The table below lists the elastic constant C13, basal-plane product of resistivity and mean free path, elastic constant C11 and elastic constant C33 of 7 crystals with the hcp structure, all calculated with PBEsol in GPAW.

| crystal | C13 (GPa) | basal-plane product of resistivity and mean free path (×10⁻¹⁶ Ω m²) | C11 (GPa) | C33 (GPa) |
|---|---|---|---|---|
| Os | 238 | 6.36 | 795.60 | 887.31 |
| Be | 13 | 17.17 | 312.90 | 373.56 |
| Ti | 84 | 12.35 | 182.35 | 201.85 |
| Ag | 81 | 7.94 | 167.33 | 195.47 |
| Tl | 31 | 12.01 | 39.60 | 66.01 |
| Cd | 39 | 12.48 | 132.28 | 48.53 |
| Na | 3 | 13.93 | 12.92 | 15.97 |

On the whole, a larger basal-plane product of resistivity and mean free path goes with a lower elastic constant C13 in this table. For Be and Na the tendency does not hold. With 17.17 ×10⁻¹⁶ Ω m², the basal-plane product of resistivity and mean free path of Be is larger than the 13.93 ×10⁻¹⁶ Ω m² of Na, yet its elastic constant C13, 13 GPa, is higher than 3 GPa.